Calculations with AM05, carried out in Quantum ESPRESSO 7.5, give the ionisation energy, band gap and electron affinity of the 7 films with (110) faces listed below. Prior to the calculations reported here, each structure was relaxed with PBEsol.

```
crystal,crystal structure,film,ionisation energy (eV),band gap (eV),electron affinity (eV)
BaTe(110),rock salt,19.7 Å,3.9,1.241,2.64
In5Sb2P3(110),–,"10 Å, Sb at the surface",4.2,0.309,3.86
SiGe(110),zinc blende,"9.8 Å, H-capped",4.4,0.989,3.43
InAs(110),zinc blende,17.2 Å,4.8,0.410,4.35
In5As2P3(110),–,"10 Å, As at the surface",4.8,0.908,3.93
InP(110),–,"10 Å, P at the surface",5.1,1.031,4.05
ZnO(110),zinc blende,9.7 Å,5.9,1.156,4.78
```

A tendency can be seen for the electron affinity to be larger in crystals whose ionisation energy is higher. Against this trend, SiGe(110) has a higher ionisation energy than In5Sb2P3(110) (4.4 eV and 4.2 eV), but an electron affinity that is smaller, 3.43 eV as opposed to 3.86 eV.